Using VASP 6.6.1 with PBEsol, we calculated the density of states near the Fermi level and defect formation energy of 16 point defects in crystals that contain silicon. The table summarizes the values.

```
crystal      crystal structure                                                             defect  DOS within 0.4 eV of the Fermi level (states/eV per atom)  defect formation energy (eV)
NiPdSi4                   R-3m  Ni-on-Si antisite (next to 1 Ni, 3 Pd and 6 Si), cell of 24 atoms                                                        0.3                           0.0
Sr5Si2Se                P4/mmm                                       Si vacancy, cell of 31 atoms                                                        0.6                           0.5
MoSiGe                    I4mm                                Ge-on-Si antisite, cell of 27 atoms                                                        0.2                           0.5
CoIrSiGe                  P2_1                                Ge-on-Si antisite, cell of 32 atoms                                                        0.4                           0.8
TiPd2WSi4               P4/mmm   Ti-on-Pd antisite (next to 2 Pd, 8 Si and 4 W), cell of 32 atoms                                                        0.6                           0.8
Si3GeC2                   P3m1                   Ge-on-C antisite (site 2 of 2), cell of 24 atoms                                                        0.2                           1.1
Rh3Si2                   P-3m1                        Rh vacancy (11-fold site), cell of 29 atoms                                                        0.3                           1.2
ZrTi3Si8                  Amm2         Si vacancy (next to 2 Si, 4 Ti and 2 Zr), cell of 35 atoms                                                        0.3                           1.3
Mn2MoSi                Heusler                                Mn-on-Si antisite, cell of 32 atoms                                                        0.6                           1.4
TiPtSi2                     Pm               Pt vacancy (next to 4 Pt and 6 Si), cell of 31 atoms                                                        0.6                           2.2
W3MoSi7Ge                   Pm                         Si vacancy (site 2 of 7), cell of 23 atoms                                                        0.4                           2.9
Co3NiSi8                 Pm-3m                                Si-on-Co antisite, cell of 24 atoms                                                        0.2                           3.1
Ta2W3Si5Ge5                 Cm    Si vacancy (next to 1 Ge, 4 Si, 4 Ta and 1 W), cell of 44 atoms                                                        0.3                           3.2
CoNi3Si8                I4/mmm                  Si-on-Ni antisite (site 1 of 2), cell of 24 atoms                                                        0.3                           3.4
HfCo2Si2                I4/mmm                                Co-on-Hf antisite, cell of 25 atoms                                                        0.6                           3.7
ZrSi                      Pnma                                       Zr vacancy, cell of 31 atoms                                                        0.4                           4.2
```

In this table, the density of states near the Fermi level and the defect formation energy show no clear relation to each other.